**Calculated minimum direct gaps of crystals of space group P6_3/mmc**

Given: the minimum direct gaps of 9 crystals of space group P6_3/mmc, as calculated with PBE in ABINIT. Before these calculations, the crystal structures were relaxed with PBEsol. Only the mean atomic mass is taken from the formula. The calculations do not supply it.

| crystal | minimum direct gap (eV) | mean atomic mass (u) |
|---|---|---|
| Na3Sb | 0.442 | 47.68 |
| Na3As | 0.151 | 35.97 |
| Cs2Pt | 1.883 | 153.63 |
| MgO | 3.424 | 20.15 |
| InAgO2 | 1.067 | 63.67 |
| InCuO2 | 0.741 | 52.59 |
| Na3P | 0.455 | 24.99 |
| YAgO2 | 2.936 | 57.19 |
| ScN | 1.138 | 29.48 |

- MgO has the largest minimum direct gap in the table, 3.424 eV. Na3As has the smallest minimum direct gap, 0.151 eV.
- The minimum direct gap gives no clear guide to the mean atomic mass here.
- Across Na3P 0.455 eV, Na3As 0.151 eV, Na3Sb 0.442 eV, where one element moves down its group, the minimum direct gap shows no steady trend.
- The mean minimum direct gap is 0.349 eV among the 3 crystals that contain sodium and 1.865 eV among the rest.